Crystals that contain silicon: elastic constant C11 and volume per atom

The table lists 19 crystals that contain silicon together with their elastic constant C11 and volume per atom, calculated with MACE-MPA-0+D3(BJ) in MACE.

| crystal | structure | C11 (GPa) | volume per atom (Å³) |
|---|---|---|---|
| HfSi5N8 | R-3m | 591.59 | 9.116 |
| AlSiCN | P3m1 | 418.53 | 10.358 |
| Si5SnC6 | P3m1 | 402.47 | 11.214 |
| ZrHfSiGeO8 | I-4 | 397.00 | 10.256 |
| MgSiO3 | R32 | 374.25 | 8.737 |
| Mg2SiSnO6 | R3 | 336.97 | 10.107 |
| Zr2HfSiO8 | I-4 | 330.57 | 10.846 |
| ZnSiN2 | R3m | 314.48 | 10.590 |
| Sr2SiGeN4 | I-4 | 303.70 | 13.503 |
| Ba2TiSiO6 | Fm-3m | 297.85 | 11.834 |
| InSiCN | P3m1 | 286.07 | 12.469 |
| Ti2Pt2SiGe | R3m | 266.64 | 17.027 |
| Cd2SiGeN4 | I-4 | 239.98 | 12.485 |
| SiO2 | Fd-3m | 187.39 | 17.175 |
| SiSeS | P3m1 | 158.60 | 19.495 |
| Mg3ZnSi2O8 | P-3m1 | 153.13 | 10.580 |
| Be2SiGeAs4 | I-4 | 124.47 | 19.122 |
| Si3Ge6SnPb2 | P31m | 87.46 | 25.294 |
| SnSiO4 | I-4 | 57.20 | 17.761 |

- The elastic constant C11 and the volume per atom tend to move in opposite directions across the table.
- A counterexample is provided by Sr2SiGeN4 and Mg3ZnSi2O8. The elastic constant C11 is 303.70 GPa for Sr2SiGeN4 and 153.13 GPa for Mg3ZnSi2O8, so that of Sr2SiGeN4 is higher. The volume per atom is 13.503 Å³ for Sr2SiGeN4 and 10.580 Å³ for Mg3ZnSi2O8, so that of Sr2SiGeN4 is larger.
- The elastic constant C11 ranges from 57.20 GPa for SnSiO4 to 591.59 GPa for HfSi5N8.